Using VASP at the r2SCAN level, we calculated the band gap on the k-point mesh and maximum atomic spin moment of 15 crystals of three elements. The values are listed below. Each crystal structure was first relaxed with PBE+U, and the calculations were then performed on the relaxed structures. A gap below 0.1 eV counts as zero.

```
crystal    structure  gap on the k-point mesh (eV)  max. spin moment of an atom (μB)
Mn3FeF10      P2_1/c                          0.47                               4.6
Mn9Zn3O16         C2                          0.96                               4.4
Cr3FeO7          R-3                          0.00                               4.0
FeAuO3            Cm                          0.00                               4.0
BaMn2O4         Cmcm                          0.00                               3.8
FeCuF3        P2_1/c                          0.67                               3.7
K3CoF6        I4/mmm                          1.13                               3.2
CrTlF5        Pmn2_1                          0.22                               2.9
CoHgF4          Pbcn                          0.14                               2.8
Cr2SnO6         Aea2                          0.40                               2.2
AlNi2F9        P-3m1                          0.00                               2.1
SrV4O7          C2/c                          0.41                               1.9
Li4V5O12         P-3                          0.00                               1.7
SrV3O6           R3m                          0.00                               1.6
VTl2O3          Pnma                          0.55                               1.0
```

Knowing the band gap on the k-point mesh of a crystal in this table tells us little about its maximum atomic spin moment. For the 4 crystals that contain vanadium, the mean maximum atomic spin moment comes to 1.6 μB. For all other crystals it is 3.4 μB.